**Calculated band gap and effective electron mass for crystals that contain zinc**

The table below lists the band gap and effective electron mass of 12 crystals that contain zinc, as calculated with LDA in CP2K 2026.2. The crystal structures had been relaxed with PBE before these calculations. Unlike the other columns, the mean atomic mass is not calculated but taken from the formula.

```
crystal,structure,mean atomic mass (u),band gap (eV),electron mass (mₑ)
ZnCd5Se6,R3,91.77,0.319,0.03
Mg5ZnSe6,R3,55.06,1.914,0.15
ZnCdSn2O6,R3,51.12,0.862,0.14
ZnS,P6_3mc,48.72,1.732,0.15
ZnS,R3m,48.72,1.755,0.15
MgZnCdO3,P3m1,41.68,0.809,0.18
Zn4AlInO7,P6_3/mmc,39.64,1.078,0.21
MgZn7O8,R3m,38.12,0.670,0.14
MgZn4O5,R3m,36.58,0.798,0.16
ZnF2,rutile,34.46,3.159,0.42
Sc2ZnO4,spinel,31.33,2.830,0.41
MgZnSi2N4,P2_1,25.24,3.554,0.36
```

The band gap is largest for MgZnSi2N4, at 3.554 eV, and smallest for ZnCd5Se6, at 0.319 eV. On the whole, the crystals with the larger band gap are also those with the larger effective electron mass. Not every pair follows this pattern. For Mg5ZnSe6 the band gap is 1.914 eV and for MgZnCdO3 it is 0.809 eV, so Mg5ZnSe6 has the larger band gap, yet the effective electron mass of Mg5ZnSe6, 0.15 mₑ, is smaller than the 0.18 mₑ of MgZnCdO3.